## Table of calculated mean nearest-neighbour distance and formation energy for crystals that contain tungsten

The table below lists the mean nearest-neighbour distance and formation energy of 14 crystals that contain tungsten, calculated at the rev-vdW-DF2 level with VASP 6.6.1. The column of mean atomic masses is derived from the formulas and is not a result of the calculations.

```
crystal           mean nearest-neighbour distance (Å)  formation energy (eV/atom)  mean atomic mass (u)
W4As4IBr3 (Pm)                                   2.60                        0.02                 116.8
TiWMo2Te8 (Pmm2)                                 2.74                       −0.27                 120.4
TiWP2Cl2 (P-6m2)                                 2.54                       −0.15                  60.8
WMoS6 (Amm2)                                     2.26                       −0.29                  59.0
ReW3Se3S5 (P3m1)                                 2.45                       −0.67                  94.6
W2MoSnS8 (P-6m2)                                 2.46                       −0.71                  69.9
W3S4O5 (Amm2)                                    1.98                       −1.25                  63.3
NbW3S8 (Pmm2)                                    2.42                       −1.02                  75.1
NbReW2Te8 (Pmm2)                                 2.73                       −0.15                 139.0
WSnS4 (P-6m2)                                    2.51                       −0.49                  71.8
WMo3Se8 (Pm)                                     2.55                       −0.55                  92.0
W3Se5S (Cm)                                      2.49                       −0.62                 108.7
WSeS (Imm2)                                      2.46                       −0.76                  98.3
TiWMo2Te8 (P3m1)                                 2.74                       −0.28                 120.4
```

A larger mean nearest-neighbour distance is mostly found in crystals whose formation energy is also higher. For WMoS6 and W2MoSnS8 the tendency does not hold. With −0.29 eV/atom, the formation energy of WMoS6 is higher than the −0.71 eV/atom of W2MoSnS8, yet its mean nearest-neighbour distance, 2.26 Å, is smaller than 2.46 Å. A further exception concerns W4As4IBr3 and TiWMo2Te8 (Pmm2): although W4As4IBr3 has the higher formation energy (0.02 eV/atom against −0.27 eV/atom), its mean nearest-neighbour distance of 2.60 Å is smaller than the 2.74 Å found for TiWMo2Te8 (Pmm2). Averaged over the 8 crystals that contain sulfur, the formation energy is −0.73 eV/atom, compared with −0.23 eV/atom for the others. Of all entries, W4As4IBr3 shows the highest formation energy, 0.02 eV/atom, and W3S4O5 the lowest, −1.25 eV/atom.

These calculations do not establish that all of the crystals can be made. Some of them exist only on paper.